**Calculated density and volume per atom of crystals that contain niobium**

This page collects calculated density and volume per atom for 13 crystals that contain niobium. The calculations used PBEsol+D3(BJ) as implemented in GPAW 26.7.0. Mean atomic masses come directly from the formulas, not from the calculations.

| crystal | structure | density (g/cm³) | volume per atom (Å³) | mean atomic mass (u) |
|---|---|---|---|---|
| NbB2 | P6/mmm | 7.16 | 8.86 | 38.18 |
| SrNbO3 | cubic perovskite | 5.99 | 12.68 | 45.70 |
| Ti3Nb | Cu3Au type | 6.11 | 16.08 | 59.13 |
| NbCo2 | cubic Laves | 9.79 | 11.92 | 70.26 |
| TiNb | Cmmm | 7.25 | 16.11 | 70.39 |
| NbRu | P4/mmm | 10.75 | 14.98 | 96.99 |
| NbRu | Cmmm | 10.83 | 14.87 | 96.99 |
| NbRu | CsCl type | 10.74 | 15.00 | 96.99 |
| NbRh | P4/mmm | 10.93 | 14.88 | 97.91 |
| Nb3In | Pm-3n | 9.37 | 17.44 | 98.38 |
| NbRu3 | Cu3Au type | 11.85 | 13.88 | 99.03 |
| Nb3Sn | Pm-3n | 9.47 | 17.42 | 99.36 |
| NbW | Cmmm | 14.45 | 15.90 | 138.37 |

NbW has the highest density, at 14.45 g/cm³. SrNbO3 has the lowest, at 5.99 g/cm³. There is a general tendency for the density to be higher in crystals where the mean atomic mass is higher.

Compare Nb3Sn and NbRu (Cmmm): the mean atomic mass of Nb3Sn is higher (99.36 u against 96.99 u), while its density of 9.47 g/cm³ is lower than the 10.83 g/cm³ of NbRu (Cmmm). The lower density of Nb3Sn comes from the space its atoms occupy. Its volume per atom is 17.42 Å³, compared with 14.87 Å³ for NbRu (Cmmm), and this outweighs its heavier atoms. The same happens for Nb3In compared with NbRu (P4/mmm). With 98.38 u against 96.99 u, Nb3In has the higher mean atomic mass of the two, while its density (9.37 g/cm³) is lower than that of NbRu (P4/mmm) (10.75 g/cm³). Nb3In is less dense than NbRu (P4/mmm) even though its atoms are heavier. They take up more room, with a volume per atom of 17.44 Å³ against 14.98 Å³. Since density is mean atomic mass divided by volume per atom, this accounts for the difference.